### Calculated density and mean nearest-neighbour distance for crystals of space group P6_3/mmc that contain carbon

For 19 crystals of space group P6_3/mmc that contain carbon, density and mean nearest-neighbour distance were computed with PBEsol, using SIESTA, and are collected below. The mean atomic mass follows from the formula alone and is not an output of the runs.

```
crystal  mean atomic mass (u)  density (g/cm³)  mean nearest-neighbour distance (Å)
Hf3C2                   111.9            12.51                                 2.23
Zr2TeC                   80.5             7.52                                 2.50
Zr2SnC                   78.3             7.35                                 2.49
Zr2InC                   77.3             7.13                                 2.50
Nb2AsC                   68.2             7.99                                 2.33
Nb2GeC                   67.6             7.92                                 2.33
Nb2GaC                   66.9             7.79                                 2.33
Mo3C2                    62.4             8.66                                 2.10
Zr3C2                    59.5             6.39                                 2.26
Ti3TaC2                  58.1             7.60                                 2.24
Nb3AlC2                  55.0             6.88                                 2.29
ZrC                      51.6             5.68                                 2.23
V2AsC                    47.2             6.70                                 2.18
SiGe3C2                  45.0             5.73                                 2.24
Ti2GaC                   44.4             5.48                                 2.28
AgBC                     43.6             7.10                                 2.00
Ti3GeC2                  40.0             5.49                                 2.21
Ti3SiC2                  32.6             4.58                                 2.20
C                        12.0             3.48                                 1.55
```

There is a general tendency for a higher mean atomic mass to come with a larger mean nearest-neighbour distance. Compared with Ti2GaC, Mo3C2 has a higher mean atomic mass, 62.4 u against 44.4 u, and nevertheless a smaller mean nearest-neighbour distance, 2.10 Å against 2.28 Å.